Here are 8 point defects in crystals that contain platinum, and for each one we've got the distance to the site's neighbours and change in volume per atom, computed with SevenNet-0 using SevenNet.

```
crystal,crystal structure,defect,mean distance to neighbours (Å),change in volume (%)
Ti2NiPtSi4,Pm,6.25% Bi,2.8354,3.684
Al2Cu3Pt5,C2/m,"Pb-doped, cell of 30 atoms",2.9130,2.918
MnPt3,Cu3Au type,"In-doped, cell of 32 atoms",2.8379,1.026
HfPtSi,Pnma,12.5% Ag,2.8729,0.659
VPt3,I4/mmm,"Pd-doped, cell of 32 atoms",2.7687,-0.137
ZnPt5P,P4/mmm,"C-doped, cell of 28 atoms",2.4733,-0.611
PtRh,R-3m,6.25% Ni,2.7126,-1.017
Al6Cu2Pt,P-3m1,16.7% Si,2.4954,-2.674
```

Pb-doped Al2Cu3Pt5 has the largest distance to the site's neighbours here, 2.9130 Å. At the other end is C-doped ZnPt5P, with 2.4733 Å. There's a general trend here: the larger the distance to the site's neighbours, the larger the change in volume per atom, more or less. One exception is HfPtSi with 12.5% Ag against Ti2NiPtSi4 with 6.25% Bi: HfPtSi with 12.5% Ag has the larger distance to the site's neighbours (2.8729 Å versus 2.8354 Å), but its change in volume per atom is smaller, 0.659 % versus 3.684 %.